### Table of formation energy and refractive index for crystals of space group Cm that contain nitrogen

The table lists the formation energy and refractive index of 9 crystals of space group Cm that contain nitrogen. All values were calculated with PBEsol in the unnamed code.

| crystal | formation energy (eV/atom) | long-wavelength refractive index |
|---|---|---|
| YScAlGaN4 | -1.197 | 2.94 |
| Y2ScBN4 | -1.277 | 2.46 |
| CuAg2Se2C3SN3 | 0.320 | 2.07 |
| ScInN2 | -0.869 | 2.61 |
| B2PN | -0.494 | 2.80 |
| Sc3AlGaN5 | -1.473 | 3.04 |
| B2AsN | -0.185 | 2.91 |
| CuAg2Se3C3N3 | 0.357 | 2.08 |
| Sc2AlIn2N5 | -0.928 | 2.93 |

The lowest refractive index belongs to CuAg2Se2C3SN3 (2.07). The highest belongs to Sc3AlGaN5 (3.04). In most cases, a higher refractive index comes with a lower formation energy. B2AsN and Y2ScBN4 break the pattern. The refractive index is 2.91 for B2AsN and 2.46 for Y2ScBN4. The formation energy is -0.185 eV/atom for B2AsN and -1.277 eV/atom for Y2ScBN4, so that of B2AsN is higher. Compare B2AsN and Sc2AlIn2N5. Their refractive index is almost equal, at 2.91 and 2.93. Their formation energy differs, at -0.185 eV/atom and -0.928 eV/atom. Among these crystals, 3 contain aluminium. Their mean refractive index is 2.97. For the rest it is 2.49.